Density and lattice parameter a across crystals of space group Pa-3 that contain hydrogen

Here are 7 crystals of space group Pa-3 that contain hydrogen with their density and lattice parameter a. The values come from PBEsol calculations run in VASP 6.6.1.

```
crystal	density (g/cm³)	a (Å)
ScHO2	3.71	5.19
MgH2	1.61	4.78
AuHO2	10.29	5.30
AlHO2	3.68	4.76
TlHO2	9.34	5.53
LuHO2	8.61	5.43
InHO2	6.50	5.33
```

There is a general tendency for the lattice parameter a to be larger where the density is higher, with some exceptions. AuHO2 doesn't fit that tendency. Its density is higher than that of LuHO2 (10.29 g/cm³ against 8.61 g/cm³), yet its lattice parameter a is smaller (5.30 Å against 5.43 Å). Of all the crystals listed, AuHO2 has the highest density and MgH2 the lowest density: 10.29 g/cm³ and 1.61 g/cm³, respectively.